**Crystals that contain vanadium, with net spin moment per atom and formation energy**

Given below are net spin moment per atom and formation energy of 13 crystals that contain vanadium, as calculated with PBE using VASP.

| crystal | structure | net moment per atom (μB) | formation energy (eV/atom) |
|---|---|---|---|
| V3Rh3Ru2 | Pbam | 0.000 | -0.291 |
| VInB2O6 | R-3 | 0.200 | -2.176 |
| HfV2O6 | C222 | 0.222 | -2.649 |
| YVCo3Si | P6/mmm | 0.000 | -0.443 |
| Ba2VPO6 | P4/mmm | 0.168 | -2.252 |
| V6FeMo6 | R-3m | 0.000 | 0.048 |
| VMn4Si2 | P4_2nm | 0.000 | -0.246 |
| Ti2V2Al7Pt4 | I4/mmm | 0.178 | -0.563 |
| Ba2VNiO6 | P4/mmm | 0.144 | -2.125 |
| Ti3VNi2 | Fd-3m | 0.000 | -0.240 |
| Li3NbV3O8 | R-3m | 0.445 | -2.257 |
| VFe2PtSb8 | P2/m | 0.000 | -0.115 |
| V7Ni6C8 | P6/m | 0.126 | 0.051 |

A higher formation energy mostly goes with a smaller net spin moment per atom here. Compare V7Ni6C8 (formation energy 0.051 eV/atom, net spin moment per atom 0.126 μB) with V3Rh3Ru2 (formation energy -0.291 eV/atom, net spin moment per atom 0.000 μB). V7Ni6C8 has the higher formation energy, yet the larger net spin moment per atom. The 5 crystals that contain oxygen have a mean net spin moment per atom of 0.236 μB, the others a mean of 0.038 μB. The formation energy of Ba2VPO6 (-2.252 eV/atom) is close to that of Li3NbV3O8 (-2.257 eV/atom). Their net spin moment per atom, however, is 0.168 μB and 0.445 μB respectively.